# Computed surface energy and mean nearest-neighbour distance for films that contain silicon

Below are surface energy and mean nearest-neighbour distance of 16 films that contain silicon. The values come from PET-MAD-S 1.6 calculations run in UPET.

```
crystal         crystal structure    film  surface energy (J/m²)  mean nearest-neighbour distance (Å)
LaSi(010)                    Pnma   7.9 Å                  0.991                                2.741
CaSi(001)                    Cmcm   7.8 Å                  0.937                                2.723
W2MoSi5Ge(010)               Fmm2  20.4 Å                  2.305                                2.552
WSi2(110)                  I4/mmm  13.6 Å                  2.241                                2.544
ZrTiSi2(010)               Pmc2_1  15.5 Å                  2.373                                2.514
NbSi2(0001)                P6_222   4.4 Å                  2.238                                2.507
V3Si4As2(001)                C222   6.4 Å                  2.030                                2.463
TiSi(001)                    Pnma  12.5 Å                  2.545                                2.455
TiSi2(100)                   Fddd   4.8 Å                  2.092                                2.409
Ni4SiGe(100)               Pmn2_1   3.7 Å                  1.943                                2.347
W2SiC(11-20)                P-6m2  10.4 Å                  3.091                                2.243
Si6GeC(11-20)                P3m1   3.7 Å                  0.790                                2.095
Si4GeC(11-20)                P3m1   3.6 Å                  0.950                                2.031
ZrSiC2(010)                Pmc2_1   6.2 Å                  2.007                                1.952
Y2Si2O7(110)                 C2/m  10.7 Å                  1.157                                1.734
SiGeO4(100)                  P2_1   8.8 Å                  1.357                                1.623
```

Mean nearest-neighbour distance is largest for LaSi(010), at 2.741 Å, and smallest for SiGeO4(100), at 1.623 Å. The table gives no clear connection between surface energy and mean nearest-neighbour distance.